Here we give the density, mean nearest-neighbour distance and formation energy for 17 crystals that contain zinc. These are calculated values, obtained with SevenNet-0 in SevenNet 0.13.0. The mean atomic mass depends only on the formula, so it is not a result of the calculations.

| crystal | structure | density (g/cm³) | mean nearest-neighbour distance (Å) | mean atomic mass (u) | formation energy (eV/atom) |
|---|---|---|---|---|---|
| Zn2CdP2 | P-42m | 4.909 | 2.524 | 61 | 0.02 |
| Zn4P2S | P4/mmm | 4.559 | 2.485 | 51 | -0.04 |
| ZnGeAs2 | R3m | 5.033 | 2.453 | 72 | -0.13 |
| ZnInNiSn | P3m1 | 7.632 | 2.587 | 89 | -0.17 |
| Li3Zn2 | R-3m | 3.306 | 2.587 | 30 | -0.17 |
| ZnNi | P4/mmm | 8.537 | 2.524 | 62 | -0.25 |
| ZnPtSe2 | P-3m1 | 8.978 | 2.635 | 105 | -0.30 |
| Zn3BeTe4 | P3m1 | 5.336 | 2.587 | 89 | -0.44 |
| Zn3CdTe2S2 | Cmm2 | 4.976 | 2.497 | 78 | -0.57 |
| CdZnS2 | P-4m2 | 4.348 | 2.427 | 60 | -0.71 |
| ZnPdO2 | Pmna | 6.673 | 2.041 | 51 | -0.86 |
| Mg2Zn3SeS4 | R3m | 3.404 | 2.401 | 45 | -1.00 |
| ZnCdO2 | I4_1/amd | 7.244 | 2.117 | 52 | -1.16 |
| ZnCdO2 | Pmc2_1 | 5.983 | 2.059 | 52 | -1.24 |
| MgZn4O5 | C2/m | 6.024 | 2.146 | 37 | -1.62 |
| InGaZnO4 | R3m | 6.125 | 2.011 | 45 | -1.68 |
| Mg3ZnSO3 | Amm2 | 3.949 | 2.168 | 27 | -1.89 |

The highest formation energy in the table, 0.02 eV/atom, is found for Zn2CdP2. At the other end, Mg3ZnSO3 has the lowest formation energy, -1.89 eV/atom. Where the mean nearest-neighbour distance is larger, the formation energy is usually higher too. Compare ZnPtSe2 and Zn4P2S. The mean nearest-neighbour distance of ZnPtSe2 (2.635 Å) is larger than that of Zn4P2S (2.485 Å), but the formation energy of ZnPtSe2 (-0.30 eV/atom) is lower than that of Zn4P2S (-0.04 eV/atom). The 6 crystals that contain oxygen have a mean formation energy of -1.41 eV/atom, compared with -0.34 eV/atom for the rest.